Using SIESTA at the vdW-DF-cx level, we have calculated the maximum zone-centre phonon frequency without LO shift, formation energy, minimum optical phonon frequency and minimum direct gap of 9 crystals of three elements. The results are collected in the table below.

| crystal | structure | max. phonon at Γ, no LO shift (cm⁻¹) | formation energy (eV/atom) | min. optical phonon at Γ (cm⁻¹) | minimum direct gap (eV) |
|---|---|---|---|---|---|
| Cs3BrCl2 | Immm | 118 | -2.3077 | 39 | 4.73 |
| Ba2Br2O | Ibam | 420 | -2.8581 | 58 | 3.51 |
| Sc2Br3Cl3 | R3 | 334 | -2.4287 | 67 | 3.13 |
| CaAl2S4 | spinel | 404 | -1.5571 | 116 | 2.62 |
| ScAlN2 | R-3m | 681 | -1.9647 | 223 | 2.59 |
| ScInN2 | R-3m | 573 | -1.2177 | 139 | 2.33 |
| NaLi2P | Heusler | 363 | -0.5806 | 197 | 2.20 |
| AlInO3 | R-3c | 704 | -2.5216 | -116 | 2.00 |
| Al3As2P | I-4m2 | 427 | -0.5231 | 88 | 1.85 |

Values of the formation energy range from -2.8581 eV/atom for Ba2Br2O to -0.5231 eV/atom for Al3As2P. A higher formation energy is, for the most part, accompanied by a higher minimum optical phonon frequency. One exception is Al3As2P relative to ScAlN2. The formation energy is -0.5231 eV/atom for Al3As2P and -1.9647 eV/atom for ScAlN2, but the minimum optical phonon frequency of Al3As2P, 88 cm⁻¹, is lower than the 223 cm⁻¹ of ScAlN2. Averaged over the 3 crystals that contain bromine, the formation energy is -2.5315 eV/atom. For the other crystals the mean is -1.3941 eV/atom.

Where a phonon frequency in the table is negative, it is to be read as imaginary. An imaginary frequency implies that this form of the structure is not stable.